## Calculated lattice parameter b and volume per atom of crystals of space group P2_1

For 8 crystals of space group P2_1, the lattice parameter b and volume per atom below were calculated with r2SCAN+rVV10 in the unnamed plane-wave code.

| crystal | b (Å) | volume per atom (Å³) |
|---|---|---|
| YNbO4 | 5.19 | 11.8 |
| YTaO4 | 5.18 | 11.7 |
| NiRuGe2 | 4.77 | 13.3 |
| Ru2SiGe | 4.77 | 13.6 |
| Pd2SiGe | 4.64 | 15.3 |
| GeSnF4 | 4.59 | 16.1 |
| Ni2SiGe | 4.51 | 11.8 |
| Co2SiGe | 4.47 | 11.2 |

Sorting by lattice parameter b does not sort the crystals by volume per atom in any clear way.